For 11 crystals that contain magnesium, the elastic constant C44 and minimum optical phonon frequency were calculated with SevenNet-l3i5+D3(BJ) using SevenNet 0.13.0, and the results are collected in the table. The mean atomic mass was derived from the formula of each crystal rather than calculated.

| crystal | mean atomic mass (u) | C44 (GPa) | min. optical phonon at Γ (cm⁻¹) |
|---|---|---|---|
| Mg2GeSnO6 (R3) | 34 | 95 | 198.6 |
| Mg2PCl (R3m) | 29 | 12 | 66.8 |
| MgCd3Te2Se2 (P3m1) | 97 | 10 | 22.8 |
| Mg2SbI (R3m) | 74 | 8 | 30.9 |
| MgS (P6_3mc) | 28 | 16 | 44.3 |
| Mg2SiCO6 (R32) | 18 | 37 | 171.6 |
| Mg3Zn2O5 (R-3m) | 28 | 76 | 97.6 |
| MgZn2Cd3Te6 (P3m1) | 105 | 11 | 17.3 |
| MgCd4O5 (R3m) | 55 | 15 | 30.2 |
| Mg2TiGeO6 (R3) | 27 | 76 | 187.0 |
| MgZnSe2 (R3m) | 62 | 12 | 42.1 |

Mg2GeSnO6 gave the highest elastic constant C44 of all the crystals listed (95 GPa), and Mg2SbI gave the lowest elastic constant C44 (8 GPa). Across the table, the elastic constant C44 was generally higher for crystals whose minimum optical phonon frequency was higher.

Comparing Mg2SbI with MgZn2Cd3Te6 went against the tendency: the minimum optical phonon frequency of Mg2SbI was higher (30.9 cm⁻¹ against 17.3 cm⁻¹), yet its elastic constant C44 was lower (8 GPa against 11 GPa). Among the crystals in the table, 5 contain oxygen. Their mean elastic constant C44 came to 60 GPa, while the remaining crystals averaged 12 GPa.